**Mean nearest-neighbour distance and density of crystals of space group P3m1 that contain nitrogen**

Below you'll find mean nearest-neighbour distance and density for 11 crystals of space group P3m1 that contain nitrogen. These are calculated values. I used MACE 0.3.16 with MACE-MPA-0. The mean atomic mass follows from the formula alone. The calculations don't give it.

| crystal | mean nearest-neighbour distance (Å) | density (g/cm³) | mean atomic mass (u) |
|---|---|---|---|
| HfMoN2 | 2.24 | 11.2 | 75.61 |
| Nb2Mo2CN3 | 2.20 | 8.4 | 53.97 |
| Al3As2N | 2.19 | 3.7 | 40.80 |
| NbWCN | 2.19 | 11.8 | 75.69 |
| ZrHfTi2Nb2N6 | 2.18 | 8.1 | 52.94 |
| NbVCN | 2.13 | 7.0 | 42.47 |
| VMoN2 | 2.12 | 7.7 | 43.73 |
| NbAlCN | 2.01 | 4.7 | 36.48 |
| ScAl2N3 | 1.95 | 3.3 | 23.49 |
| Al5GaN6 | 1.91 | 3.7 | 24.06 |
| GaIn2BN4 | 1.86 | 6.2 | 45.78 |

The highest density in the table belongs to NbWCN (11.8 g/cm³). The lowest belongs to ScAl2N3 (3.3 g/cm³). Crystals with a higher mean atomic mass mostly have a higher density as well. It's a tendency, not a rule. The trend breaks for Al3As2N and NbAlCN. Their mean atomic masses are 40.80 u and 36.48 u, their densities 3.7 g/cm³ and 4.7 g/cm³. So Al3As2N has the higher mean atomic mass but a lower density. Each atom in Al3As2N takes up 18.5 Å³, in NbAlCN only 12.8 Å³. So Al3As2N is less dense, although its atoms are heavier. The 4 crystals that contain aluminium have a mean density of 3.9 g/cm³. The others average 8.6 g/cm³.